Ionisation energy and minimum direct gap across films that contain arsenic

Below are ionisation energy and minimum direct gap of 11 films that contain arsenic, calculated with r2SCAN using VASP. All structures had been relaxed with PBE before these runs.

| crystal | crystal structure | film | ionisation energy (eV) | minimum direct gap (eV) |
|---|---|---|---|---|
| Ga2AsN(11-20) | P3m1 | 3.6 Å | 5.534 | 2.37 |
| AlIn2As2P(010) | Cm | 4.2 Å | 5.629 | 2.14 |
| AlAs(110) | zinc blende | 8.1 Å | 5.663 | 2.03 |
| In5AsP4(100) | I-4m2 | 4.2 Å | 5.500 | 2.01 |
| Al5As4P(100) | Imm2 | 8.0 Å | 5.736 | 1.61 |
| Al5SbAs3P(010) | Imm2 | 8.2 Å | 5.209 | 1.46 |
| CaGa2As2(11-20) | R-3m | 4.0 Å | 4.235 | 1.40 |
| In5As2P3(11-20) | R3m | 8.6 Å | 5.339 | 1.34 |
| TiTl2As2S6(10-10) | P-3 | 5.7 Å | 5.118 | 1.19 |
| In2SbAs(11-20) | P3m1 | 9.0 Å | 5.123 | 1.16 |
| In5As4P(100) | I-4m2 | 6.5 Å | 5.172 | 1.12 |

The ionisation energy ranges from 4.235 eV for CaGa2As2(11-20) to 5.736 eV for Al5As4P(100). Where the ionisation energy is higher, the minimum direct gap is mostly larger as well. Al5As4P(100) breaks the pattern relative to Ga2AsN(11-20), with a higher ionisation energy (5.736 eV vs 5.534 eV) but a smaller minimum direct gap (1.61 eV vs 2.37 eV). A further case is In5As4P(100), whose ionisation energy of 5.172 eV is higher than the 4.235 eV of CaGa2As2(11-20), even though its minimum direct gap of 1.12 eV is smaller than the 1.40 eV of CaGa2As2(11-20).